### Crystals of space group R3m compared by bulk modulus and transverse speed of sound

For a first look at crystals of space group R3m, the table shows the bulk modulus and transverse speed of sound of 16 of them, as calculated with PET-OMat-S in UPET 0.3.1. You do not need a calculation for the mean atomic mass: it comes straight from the formula.

\begin{tabular}{lrrr}
\hline
crystal & mean atomic mass (u) & bulk modulus (GPa) & transverse speed of sound (km/s) \\
\hline
Li2CdSiGe2 & 50 & 46 & 2.3 \\
Zn4SnS5 & 54 & 61 & 2.6 \\
TiNbCo4 & 63 & 195 & 3.5 \\
InBSbN & 65 & 83 & 2.7 \\
CoNi2Pd & 71 & 183 & 2.9 \\
In2Ni3PBr & 74 & 69 & 2.1 \\
MgZnTeSe & 74 & 43 & 2.1 \\
Zn3Hg2S5 & 76 & 58 & 2.1 \\
DyLuZn17 & 76 & 79 & 2.4 \\
In4CdP4Se & 77 & 55 & 2.4 \\
Mn2NiAgSb2 & 87 & 84 & 1.9 \\
GaIn6SbAs6 & 95 & 48 & 2.2 \\
Ga3In4Sb7 & 109 & 38 & 1.9 \\
TaNbMo3 & 112 & 225 & 2.7 \\
HgCdSe2 & 118 & 43 & 1.5 \\
CdPb4Te4Se & 153 & 37 & 1.1 \\
\hline
\end{tabular}

The highest transverse speed of sound belongs to TiNbCo4 (3.5 km/s), and the lowest to CdPb4Te4Se (1.1 km/s). As a general tendency, the bulk modulus is higher where the transverse speed of sound is higher.

In4CdP4Se and Mn2NiAgSb2 go against this. With 2.4 km/s, In4CdP4Se has the higher transverse speed of sound (for Mn2NiAgSb2 it is 1.9 km/s), but the bulk modulus of In4CdP4Se, 55 GPa, is lower than that of Mn2NiAgSb2, 84 GPa. Averaged over the 4 crystals that contain selenium, the transverse speed of sound is 1.8 km/s. Over all the others, it is 2.4 km/s. One caution: these calculations can't show whether every crystal here can be made. Some are only known on paper.